# Table of formation energy and transverse speed of sound for crystals of three elements

The table lists the formation energy and transverse speed of sound of 9 crystals of three elements. All values were calculated with SevenNet-l3i5 in SevenNet.

| crystal | formation energy (eV/atom) | transverse speed of sound (km/s) |
|---|---|---|
| ScAlN2 (P3m1) | -1.4681 | 4.30 |
| MnCoIr (Imma) | 0.2157 | 2.56 |
| ZnSnO3 (Cm) | -1.3725 | 2.14 |
| Sr2AsF (P4/mmm) | -2.1588 | 2.25 |
| MnNiP2 (P-3m1) | -0.4726 | 2.71 |
| Ta4Si7Ge (Imm2) | -0.3550 | 3.04 |
| Si3SnC2 (P321) | 0.3310 | 3.50 |
| Ga3In2N5 (C2) | -0.2510 | 3.31 |
| Zr4CrN5 (I4/m) | -1.3700 | 3.66 |

Sorted by formation energy, the crystals show no orderly pattern in their transverse speeds of sound. The formation energy is highest for Si3SnC2, at 0.3310 eV/atom, and lowest for Sr2AsF, at -2.1588 eV/atom.